## Crystals of space group P-6m2: density, isotopically pure lattice thermal conductivity at 300 K and volume per atom

Calculated density, isotopically pure lattice thermal conductivity at 300 K and volume per atom for 8 crystals of space group P-6m2 are given in the table. The calculations used PET-OMat-S+D3(BJ) as implemented in UPET. The mean atomic mass requires no calculation beyond the formula itself.

```
crystal	density (g/cm³)	lattice thermal conductivity at 300 K, single isotopes (W/(m K))	volume per atom (Å³)	mean atomic mass (u)
CsZnP	4.6	4	27.88	76.4
AlSe	3.6	19	24.52	53.0
LaScO3	4.1	9	18.56	46.4
LaLuO3	6.1	9	19.71	72.4
CsZnAs	5.0	3	30.46	91.1
LaYO3	4.5	10	20.54	55.2
InSe	5.5	7	29.29	96.9
CsZnSb	4.9	2	35.81	106.7
```

The isotopically pure lattice thermal conductivity at 300 K ranges from 2 W/(m K) for CsZnSb to 19 W/(m K) for AlSe. On the whole, the mean atomic mass runs against the isotopically pure lattice thermal conductivity at 300 K: where the isotopically pure lattice thermal conductivity at 300 K is higher, the mean atomic mass is usually lower. An exception is LaYO3: its isotopically pure lattice thermal conductivity at 300 K (10 W/(m K)) is higher than that of LaScO3 (9 W/(m K)), yet its mean atomic mass (55.2 u) is higher than that of LaScO3 (46.4 u).